Calculated values of Debye temperature, Grüneisen parameter, linear thermal expansion coefficient at 300 K and density for 12 crystals that contain silver follow. Method: PET-OMAD-S. Program: UPET.

| crystal | elastic Debye temperature (K) | Grüneisen parameter at 300 K | linear thermal expansion at 300 K (×10⁻⁶/K) | density (g/cm³) |
|---|---|---|---|---|
| Sc4Cu3Ag (Im-3m) | 332.75 | 1.692 | 14.4 | 5.74 |
| Cu3AgI4 (P-43m) | 151.10 | 1.006 | 11.0 | 5.95 |
| Mg4NiAg3Sb4 (P-43m) | 240.36 | 1.910 | 17.5 | 6.25 |
| Mg4Ag3PdSb4 (P-43m) | 215.33 | 1.960 | 17.8 | 6.38 |
| Mg4Ag4BiSb3 (P-43m) | 179.06 | 2.095 | 20.2 | 6.64 |
| Mg4AgPd3Sb4 (P-43m) | 245.72 | 1.785 | 14.4 | 6.67 |
| YAg (CsCl type) | 231.21 | 1.889 | 16.4 | 7.12 |
| AgSbTe2 (R-3m) | 189.19 | 2.866 | 27.0 | 7.46 |
| YInAg2 (Heusler) | 212.90 | 2.248 | 18.1 | 8.57 |
| LaAgPb2 (P4/nmm) | 155.03 | 2.145 | 21.4 | 10.27 |
| InAg2Au (P-3m1) | 202.48 | 2.982 | 21.5 | 12.08 |
| AgIr3 (Cu3Au type) | 329.57 | 2.822 | 9.4 | 19.45 |

Where the Grüneisen parameter is larger, the linear thermal expansion coefficient at 300 K is usually larger too. AgIr3 has a larger Grüneisen parameter than Mg4NiAg3Sb4 (2.822 against 1.910). Its linear thermal expansion coefficient at 300 K is nevertheless smaller: 9.4 ×10⁻⁶/K against 17.5 ×10⁻⁶/K. AgSbTe2 (2.866) and AgIr3 (2.822) match in Grüneisen parameter. Their linear thermal expansion coefficient at 300 K differs: 27.0 ×10⁻⁶/K for AgSbTe2, 9.4 ×10⁻⁶/K for AgIr3.